# Density of states near the Fermi level and defect formation energy in point defects in crystals that contain nitrogen

The table lists density of states near the Fermi level and defect formation energy for 8 point defects in crystals that contain nitrogen. All values were calculated with PBE in Quantum ESPRESSO 7.5.

| crystal | crystal structure | defect | DOS within 0.4 eV of the Fermi level (states/eV per atom) | defect formation energy (eV) |
|---|---|---|---|---|
| NbMoN2 | P-6m2 | C interstitial, cell of 37 atoms | 0.447 | 3.55 |
| Ti4Al2CN | P-3m1 | C-on-N antisite, cell of 32 atoms | 0.427 | 1.58 |
| HfTi2N3 | I4/mmm | Hf-on-Ti antisite, cell of 30 atoms | 0.385 | 0.09 |
| ZrHf3Nb2N6 | P3m1 | Hf vacancy (site 1 of 3), cell of 35 atoms | 0.314 | 2.07 |
| HfWN2 | P-6m2 | W-on-Hf antisite, cell of 36 atoms | 0.339 | 2.83 |
| Hf4C3N | Pm-3m | C-on-N antisite, cell of 32 atoms | 0.181 | 1.69 |
| NbW2CN2 | P3m1 | W vacancy (next to 3 C and 3 N), cell of 23 atoms | 0.319 | 2.59 |
| TiMoN2 | P3m1 | Mo vacancy (site 1 of 2), cell of 31 atoms | 0.476 | 1.93 |

In this table, defect formation energy and density of states near the Fermi level show no clear relation. Of the crystals listed, 4 contain hafnium. For them the density of states near the Fermi level averages 0.305 states/eV per atom. The remaining crystals average 0.417 states/eV per atom. 0.476 states/eV per atom for the Mo vacancy in TiMoN2 is the highest density of states near the Fermi level listed. The lowest is 0.181 states/eV per atom, for the C-on-N antisite in Hf4C3N.